# Computed transverse speed of sound and shear modulus of crystals of space group R3m that contain sulfur

The following data cover 8 crystals of space group R3m that contain sulfur. For each, the table gives the transverse speed of sound and shear modulus, calculated with PET-OMAD-S in UPET.

```
crystal     transverse speed of sound (km/s)  shear modulus (GPa)
Cs4SnTeS3                               1.07                  4.7
Mg2TeS                                  2.06                 13.3
Hg5Se4S                                 1.30                 13.6
Cd5Se4S                                 1.64                 14.8
Ge4SnTe2S3                              1.81                 18.2
ZnIn4P4S                                2.56                 30.5
MgPbSeS                                 2.23                 31.0
GeS                                     2.65                 31.4
```

As a rule, crystals with a higher shear modulus also have a higher transverse speed of sound, though the tendency is not strict. Compare Cd5Se4S with Mg2TeS: the shear modulus of Cd5Se4S is higher (14.8 GPa against 13.3 GPa), while its transverse speed of sound is lower (1.64 km/s against 2.06 km/s). This runs against the tendency. Among these crystals the transverse speed of sound is highest for GeS and lowest for Cs4SnTeS3, with values of 2.65 km/s and 1.07 km/s.